# Computed density of states near the Fermi level, mean nearest-neighbour distance, product of resistivity and mean free path and Drude plasma energy of crystals of two elements

Here are density of states near the Fermi level, mean nearest-neighbour distance, product of resistivity and mean free path and Drude plasma energy for 9 crystals of two elements. The calculations used r2SCAN and were carried out in the unnamed plane-wave code.

| crystal | structure | DOS within 0.2 eV of the Fermi level (states/eV per atom) | mean nearest-neighbour distance (Å) | resistivity × mean free path (×10⁻¹⁶ Ω m²) | Drude plasma energy (eV) |
|---|---|---|---|---|---|
| InAg2 | Cmcm | 0.3 | 2.93 | 10.3 | 7.94 |
| GaAu | P4/nmm | 0.3 | 2.58 | 11.9 | 6.86 |
| IrSn | NiAs type | 0.4 | 2.70 | 11.2 | 6.44 |
| AuSn2 | fluorite | 0.5 | 2.91 | 9.0 | 7.79 |
| TiH2 | fluorite | 0.6 | 1.91 | 10.8 | 2.95 |
| V2Ga | I4/mmm | 0.8 | 2.57 | 10.2 | 4.04 |
| NbIr | Pmma | 0.9 | 2.76 | 7.1 | 6.42 |
| IrMo3 | P-6m2 | 0.9 | 2.74 | 6.7 | 6.35 |
| WSi | CsCl type | 1.1 | 2.63 | 4.5 | 8.19 |

InAg2 and V2Ga are close in product of resistivity and mean free path (10.3 ×10⁻¹⁶ Ω m² and 10.2 ×10⁻¹⁶ Ω m²). They are far apart in density of states near the Fermi level (0.3 states/eV per atom and 0.8 states/eV per atom). Crystals with a larger product of resistivity and mean free path mostly have a lower density of states near the Fermi level. Compare IrSn with InAg2. The product of resistivity and mean free path of IrSn, 11.2 ×10⁻¹⁶ Ω m², is larger than the 10.3 ×10⁻¹⁶ Ω m² of InAg2. The density of states near the Fermi level of IrSn, 0.4 states/eV per atom, is higher than the 0.3 states/eV per atom of InAg2. This goes against the tendency.